Computed values for films with (110) faces: minimum direct gap and electron affinity

The minimum direct gap and electron affinity of 7 films with (110) faces are shown below. They were computed with PySCF at the PBE level. Before the calculations, all structures were relaxed with r2SCAN.

| crystal | crystal structure | film | minimum direct gap (eV) | electron affinity (eV) |
|---|---|---|---|---|
| Al2SbP(110) | – | 9 Å, P at the surface | 0.779 | 4.5 |
| Al2SbAs(110) | – | 9 Å, As at the surface | 1.023 | 4.1 |
| AlSb(110) | – | 9 Å, Sb at the surface | 1.351 | 4.1 |
| SnTe(110) | rock salt | 4.5 Å | 0.937 | 3.8 |
| ZnSe(110) | zinc blende | 11.9 Å | 1.790 | 3.8 |
| SrTe(110) | rock salt | 11.9 Å | 1.183 | 2.3 |
| Cs2IBr(110) | P4/mmm | 12.4 Å | 3.619 | 1.4 |

Crystals with a larger minimum direct gap mostly have a smaller electron affinity. The tendency does not hold for AlSb(110) and SnTe(110). The minimum direct gap of AlSb(110) is larger: 1.351 eV against 0.937 eV. But its electron affinity is larger: 4.1 eV against 3.8 eV. The electron affinity of Al2SbP(110) is 4.5 eV. This is the largest value in the table. The electron affinity of Cs2IBr(110) is the smallest, at 1.4 eV.